The table lists Debye temperature, lattice parameter c and electron–phonon coupling constant for 10 crystals of the NiAs type, calculated with PBEsol in the unnamed plane-wave code.

```
crystal  elastic Debye temperature (K)  c (Å)  electron–phonon coupling λ
TiAl                               450  9.200                        0.84
NiSb                               328  5.073                        0.29
AlRh                               433  7.857                        0.32
PdSb                               238  5.570                        0.52
HfN                                523  5.391                        0.36
ZnCu                               343  8.276                        0.26
ZrTe                               336  7.859                        0.20
PtSb                               204  5.466                        0.62
LaI                                235  9.445                        0.22
AuSn                               169  5.540                        0.49
```

The electron–phonon coupling constant is largest for TiAl, at 0.84, and smallest for ZrTe, at 0.20. No clear link between electron–phonon coupling constant and lattice parameter c appears here. Replacing one element by its heavier group neighbours raises the electron–phonon coupling constant each time: NiSb 0.29, PdSb 0.52, PtSb 0.62.